**Results for point defects in crystals that contain aluminium: change in volume per atom and substitution energy**

The table below lists the change in volume per atom and substitution energy of 14 point defects in crystals that contain aluminium, as they were calculated with PET-MAD-S 1.6 in UPET.

| crystal | crystal structure | defect | change in volume (%) | substitution energy (eV) |
|---|---|---|---|---|
| AlInSbP | R3m | S-doped, cell of 28 atoms | -2.2 | -1.3 |
| TiNbAl5Cu | P4/mmm | Ta-doped, cell of 32 atoms | -0.1 | 0.4 |
| Al2InAsP2 | Imm2 | Cd-doped, cell of 30 atoms | -0.2 | 0.7 |
| TaAl3 | I4/mmm | As-doped, cell of 36 atoms | 0.1 | 0.9 |
| Al4Ga2P3N3 | P3m1 | Te-doped, cell of 48 atoms | 1.6 | 1.2 |
| Al4CuPt3 | R3 | Si-doped, cell of 32 atoms | -0.2 | 1.2 |
| AlNi | CsCl type | In-doped, cell of 32 atoms | 2.0 | 1.5 |
| AlIn4P5 | I-4 | Ge-doped, cell of 30 atoms | 1.0 | 1.5 |
| Al2In2AsP3 | Pmm2 | Ge-doped, cell of 32 atoms | 0.1 | 1.7 |
| AlW2Si3 | P4mm | Sn-doped, cell of 24 atoms | 2.8 | 1.9 |
| AlPd | CsCl type | Pb-doped, cell of 32 atoms | 2.8 | 2.5 |
| AlCo | CsCl type | Cd-doped, cell of 32 atoms | 2.2 | 2.8 |
| InAlN2 | Cm | C-doped, cell of 32 atoms | 0.8 | 3.8 |
| ZnAl2O4 | spinel | In-doped, cell of 28 atoms | 4.1 | 4.6 |

The change in volume per atom ranged from -2.2 % for S-doped AlInSbP to 4.1 % for In-doped ZnAl2O4. In most cases, a crystal with a larger change in volume per atom than another also had a higher substitution energy. One exception was Te-doped Al4Ga2P3N3: its change in volume per atom was larger than that of Ge-doped Al2In2AsP3 (1.6 % against 0.1 %), yet its substitution energy, 1.2 eV, was lower than the 1.7 eV of Ge-doped Al2In2AsP3. Splitting the table into the 5 crystals that contain indium and the rest gave mean values of the change in volume per atom of -0.1 % and 1.7 %, respectively.

The defects were neutral, and their energies referred to atoms exchanged with the pure elements.